## Calculated formation energy, transverse speed of sound and elastic constant C12 of crystals that contain bismuth

For 7 crystals that contain bismuth, the formation energy, transverse speed of sound and elastic constant C12 below were computed with PBEsol using VASP.

```json
[
  {"crystal": "KCdBi", "structure": "P4/nmm", "formation energy (eV/atom)": -0.3207, "transverse speed of sound (km/s)": 1.331, "C12 (GPa)": 13.9},
  {"crystal": "Al4Bi2SbAs", "structure": "P-4m2", "formation energy (eV/atom)": -0.0449, "transverse speed of sound (km/s)": 2.291, "C12 (GPa)": 22.1},
  {"crystal": "Ca2ScBiO6", "structure": "R-3", "formation energy (eV/atom)": -2.5296, "transverse speed of sound (km/s)": 3.505, "C12 (GPa)": 110.6},
  {"crystal": "ZnPd2Bi", "structure": "Heusler", "formation energy (eV/atom)": -0.2523, "transverse speed of sound (km/s)": 0.954, "C12 (GPa)": 118.3},
  {"crystal": "BiAsO4", "structure": "I4_1/a", "formation energy (eV/atom)": -1.3935, "transverse speed of sound (km/s)": 2.476, "C12 (GPa)": 136.2},
  {"crystal": "ScAl2BiO6", "structure": "R3", "formation energy (eV/atom)": -2.7467, "transverse speed of sound (km/s)": 3.859, "C12 (GPa)": 147.6},
  {"crystal": "ScGa2BiO6", "structure": "R3", "formation energy (eV/atom)": -2.1507, "transverse speed of sound (km/s)": 3.024, "C12 (GPa)": 148.5}
]
```

Broadly, transverse speed of sound and formation energy run opposite, so a higher transverse speed of sound usually means a lower formation energy. Al4Bi2SbAs goes against this: its transverse speed of sound is higher than that of KCdBi (2.291 km/s against 1.331 km/s), yet its formation energy is higher (-0.0449 eV/atom against -0.3207 eV/atom).